# Calculated net spin moments per atom of crystals that contain nitrogen

For 10 crystals that contain nitrogen, we collect here the net spin moments per atom as calculated with PW91 using SIESTA. All calculations start from structures that had already been relaxed with PBEsol. The mean atomic mass is included for reference. It follows from the formula and is not an outcome of the calculations.

```
crystal             mean atomic mass (u)  net moment per atom (μB)
Hf3CrMo2N6 (P3m1)                  71.95                     0.181
Hf4VCr2N7 (C2/m)                   69.07                     0.532
Hf2VRu2N5 (I4/mmm)                 68.01                     0.075
Zr3CrMo2N6 (P3m1)                  50.13                     0.187
MnFe3N (P4/mmm)                    47.30                     1.851
Zr4VCr2N7 (C2/m)                   44.13                     0.523
ZrCrN2 (P-3m1)                     42.81                     0.596
Ti3CN (R3m)                        33.92                     0.000
Cr3CN2 (P-3m1)                     32.67                     0.927
BaNi2N2O8 (R-3)                    31.59                     0.000
```

Knowing the mean atomic mass of a crystal here tells us little about its net spin moment per atom.